**Calculated shear modulus, elastic constant C13 and elastic constant C11 of crystals that contain rubidium**

For 11 crystals that contain rubidium, the shear modulus, elastic constant C13 and elastic constant C11 given below were obtained from PBEsol calculations carried out in VASP.

| crystal | structure | shear modulus (GPa) | C13 (GPa) | C11 (GPa) |
|---|---|---|---|---|
| RbNbO3 | P4mm | 31 | 48.13 | 166 |
| RbLuF4 | R-3m | 30 | 34.39 | 104 |
| RbSn2AsBr2 | P-6m2 | 13 | 24.24 | 41 |
| CsRbMgSe2 | P-4m2 | 10 | 16.27 | 33 |
| RbLiS | P6_3/mmc | 19 | 14.46 | 59 |
| RbSr2AsI2 | P-6m2 | 13 | 12.09 | 39 |
| RbSr2AsBr2 | P-6m2 | 14 | 11.90 | 44 |
| CsRbCl2 | P-3m1 | 7 | 10.78 | 21 |
| Rb2PtC2 | P-3m1 | 18 | 9.88 | 38 |
| Rb2PtCl4 | P4/mmm | 8 | 8.65 | 24 |
| Rb2PtSi2 | P-3m1 | 9 | 2.14 | 19 |

Elastic constant C11 and elastic constant C13 are positively correlated in this set: crystals whose elastic constant C11 is higher mostly have a higher elastic constant C13. One exception concerns RbSr2AsBr2 and CsRbMgSe2. The elastic constant C11 is higher for RbSr2AsBr2 (44 GPa) than for CsRbMgSe2 (33 GPa), whereas the elastic constant C13 is lower for RbSr2AsBr2 (11.90 GPa) than for CsRbMgSe2 (16.27 GPa). Averaged over the 3 crystals that contain platinum, the elastic constant C13 is 6.89 GPa. For the remaining crystals the mean is 21.53 GPa. With 48.13 GPa, RbNbO3 has the highest elastic constant C13 of all entries, whereas the elastic constant C13 of Rb2PtSi2, 2.14 GPa, is the lowest.